Here are calculated values for 8 point defects in crystals that contain indium, covering maximum shift of a host atom and defect formation energy, obtained with SevenNet-l3i5+D3(BJ) using SevenNet 0.13.0.

```
crystal     crystal structure                                               defect  max. shift of a host atom (Å)  defect formation energy (eV)
In2Si2O7                 C2/m            O vacancy (site 1 of 3), cell of 32 atoms                          0.633                           5.2
GaIn3Se2S2                R3m  In vacancy (next to 1 Ga and 3 S), cell of 31 atoms                          1.373                           3.1
In4PN3                  P-43m                    In interstitial, cell of 33 atoms                          2.135                           2.4
In2SeS                     Cm           In vacancy (site 1 of 6), cell of 35 atoms                          1.499                           2.2
InP                  wurtzite                   In-on-P antisite, cell of 36 atoms                          0.208                           1.4
In5Sb3As2                 R3m           In vacancy (site 4 of 5), cell of 29 atoms                          0.430                           1.1
AlIn3P4                 P-43m                  Al-on-In antisite, cell of 32 atoms                          0.146                          −0.7
YSc3In2N6                Pmm2    Sc-on-In antisite (site 2 of 2), cell of 24 atoms                          0.046                          −4.6
```

As a rough rule in this table, the defect formation energy is higher for crystals whose maximum shift of a host atom is larger, although not every pair follows it. One pair that goes against the trend is the In interstitial in In4PN3 and the O vacancy in In2Si2O7. The maximum shift of a host atom is 2.135 Å for the In interstitial in In4PN3 and 0.633 Å for the O vacancy in In2Si2O7, while the defect formation energy is 2.4 eV and 5.2 eV, so the defect formation energy of the In interstitial in In4PN3 is lower despite its larger maximum shift of a host atom. The defect energies are for neutral defects, with atoms exchanged with the pure elements.